## Table of minimum direct gap, formation energy, mean nearest-neighbour distance and density for crystals that contain selenium

This entry collects minimum direct gap, formation energy, mean nearest-neighbour distance and density of 10 crystals that contain selenium, each obtained with r2SCAN in VASP 6.6.1.

| crystal | minimum direct gap (eV) | formation energy (eV/atom) | mean nearest-neighbour distance (Å) | density (g/cm³) |
|---|---|---|---|---|
| SnPb2Se2S (I4mm) | 0.3 | -0.58 | 2.8836 | 7.1 |
| TiPtSn2Se8 (C2/m) | 0.3 | -0.61 | 2.5639 | 6.1 |
| NaPSe2 (C2/m) | 0.9 | -0.58 | 2.4435 | 3.3 |
| MgZn2TeSe2 (P3m1) | 1.0 | -0.86 | 2.5219 | 4.7 |
| Zn2Cd4Se3S3 (P3m1) | 1.2 | -0.78 | 2.4852 | 5.0 |
| Mg3ZnSe4 (P4/mmm) | 1.3 | -1.22 | 2.6885 | 4.7 |
| MgCdSe2 (R-3m) | 1.3 | -1.04 | 2.7734 | 5.6 |
| Zn3CdSe3S (R3m) | 1.7 | -0.83 | 2.4211 | 5.1 |
| K5LiSe3 (P-62m) | 1.9 | -1.19 | 2.9331 | 2.3 |
| Mg5Te2Se2S (Imm2) | 2.6 | -1.31 | 2.5968 | 3.3 |

Where the minimum direct gap is larger, the formation energy is mostly lower. The tendency does not hold for NaPSe2 and TiPtSn2Se8. With a larger minimum direct gap (0.9 eV against 0.3 eV), NaPSe2 still has a higher formation energy (-0.58 eV/atom against -0.61 eV/atom).